The maximum shift of a host atom, defect formation energy and gap between filled and empty levels of point defects in crystals that contain oxygen

This table holds calculated maximum shift of a host atom, defect formation energy and gap between filled and empty levels for 10 point defects in crystals that contain oxygen. The method was PBEsol, run in the unnamed code.

```
crystal    crystal structure                                      defect  max. shift of a host atom (Å)  defect formation energy (eV)  gap between filled and empty levels (eV)
ScAl3O6                   R3  Al vacancy (site 1 of 3), cell of 39 atoms                           0.39                         11.97                                      0.00
Cr2O3                   R-3c           Li interstitial, cell of 41 atoms                           0.17                         −0.20                                      0.00
CaZnO2                  P3m1           Zn interstitial, cell of 37 atoms                           2.10                          0.48                                      1.17
BaAl2B2O7                R32   O vacancy (2-fold site), cell of 47 atoms                           0.32                          5.51                                      3.49
Ca3GeO                  Imma            H interstitial, cell of 31 atoms                           0.13                          0.45                                      0.00
SiGeO4                Pmn2_1         Si-on-Ge antisite, cell of 48 atoms                           0.09                         −3.11                                      2.96
Mg2ZnO3                P-3m1         Zn-on-Mg antisite, cell of 24 atoms                           0.03                          2.79                                      2.61
ScAlO3                   R3c            H interstitial, cell of 71 atoms                           0.16                          3.13                                      0.00
BaAg2O2             I4_1/amd                Ba vacancy, cell of 29 atoms                           0.46                          6.22                                      0.02
Zr3GeO8                I-42m  Zr vacancy (8-fold site), cell of 47 atoms                           0.23                         17.31                                      0.00
```

The table shows no clear relation between the defect formation energy and the gap between filled and empty levels.